Mean nearest-neighbour distance and density for a set of crystals of space group I4/mmm

For 13 crystals of space group I4/mmm, the mean nearest-neighbour distance and density given here were calculated with PET-OMAD-S, using UPET 0.3.1. The mean atomic mass is included for comparison. It follows from the formula and was not calculated.

```
crystal      mean nearest-neighbour distance (Å)  mean atomic mass (u)  density (g/cm³)
Ta2PtRu                                   2.7862                164.51             17.4
Ba                                        4.2324                137.33              3.9
Zr2Pb3Se7                                 2.7108                113.07              6.8
SrCd2Ge2                                  2.8040                 91.54              6.5
TiGe3                                     2.6905                 66.44              6.7
LaCu2Si2                                  2.5485                 64.43              6.5
Y3InN4                                    2.3830                 54.70              6.5
Ba2Cu3Cl2O4                               2.2891                 54.56              4.7
YCu2Si2                                   2.4816                 54.43              5.9
CsN2                                      1.7864                 53.64              3.5
ScCu2Si2                                  2.4200                 45.64              5.3
Sc4AlN5                                   2.1356                 27.68              4.3
ZrBe12                                    2.1768                 15.34              2.8
```

The density is highest for Ta2PtRu and lowest for ZrBe12, with values of 17.4 g/cm³ and 2.8 g/cm³. Crystals with a higher density mostly also have a higher mean atomic mass. For Y3InN4 (density 6.5 g/cm³, mean atomic mass 54.70 u) and Ba (density 3.9 g/cm³, mean atomic mass 137.33 u), the tendency fails: the higher density belongs to Y3InN4, yet its mean atomic mass is lower. Density is the mean atomic mass divided by the volume per atom. For Ba the volume per atom is 58.59 Å³, and for Y3InN4 it is 13.94 Å³. The extra room taken by each atom of Ba makes it the less dense crystal even though its atoms are heavier. For ScCu2Si2 5.3 g/cm³, YCu2Si2 5.9 g/cm³, LaCu2Si2 6.5 g/cm³, where a single element moves down its group, the density rises from each crystal to the next.